I calculated the densities of states near the Fermi level of 8 crystals of space group P6_3/mmc that contain silicon with LDA, using SIESTA 5.4.2, and collected the results in the following table. No calculation was needed for the mean atomic mass, as it was obtained from the formula of each crystal.

```
crystal	DOS within 0.2 eV of the Fermi level (states/eV per atom)	mean atomic mass (u)
Ir2Si	0.473	137.5
Mg2PtSi	0.225	67.9
NiSiGe	0.748	53.1
AgSiB	0.143	48.9
NiSi	0.483	43.4
FeSi	1.261	42.0
MnSi	0.742	41.5
SiS2	0.181	30.7
```

The density of states near the Fermi level and the mean atomic mass did not appear to be related in any clear way. Of all the crystals in the table, FeSi had the highest density of states near the Fermi level (1.261 states/eV per atom), and AgSiB had the lowest density of states near the Fermi level (0.143 states/eV per atom).